## Crystals of three elements: formation energy and density of states near the Fermi level

For 14 crystals of three elements, formation energy and density of states near the Fermi level were computed at the rev-vdW-DF2 level using Quantum ESPRESSO and are summarized in the table.

| crystal | structure | formation energy (eV/atom) | DOS within 0.2 eV of the Fermi level (states/eV per atom) |
|---|---|---|---|
| Ge2PbC3 | P3m1 | 0.89 | 0.192 |
| GeSn5C4 | R3m | 0.76 | 0.196 |
| SiSnC2 | R3m | 0.60 | 0.101 |
| HfSiC2 | P-6m2 | 0.37 | 0.185 |
| GePbAs2 | R3m | 0.13 | 0.173 |
| SiSeI2 | C2/m | -0.14 | 0.429 |
| In2GeTe4 | R3m | -0.21 | 0.257 |
| PdSnSe4 | P2/m | -0.32 | 0.253 |
| SnPbSe3 | P3m1 | -0.37 | 0.250 |
| TiMoTe4 | P2/m | -0.37 | 0.759 |
| TiPtTe4 | P2/m | -0.43 | 0.598 |
| TiPdTe4 | P-3m1 | -0.46 | 0.525 |
| Ru2Br3Cl3 | Amm2 | -0.62 | 0.718 |
| TiNbS4 | P-6m2 | -1.27 | 0.559 |

In most cases the density of states near the Fermi level is lower where the formation energy is higher. For GeSn5C4 and GePbAs2 the trend does not hold: GeSn5C4 has the higher formation energy (0.76 eV/atom, 0.13 eV/atom for GePbAs2), and its density of states near the Fermi level of 0.196 states/eV per atom is higher than the 0.173 states/eV per atom of GePbAs2.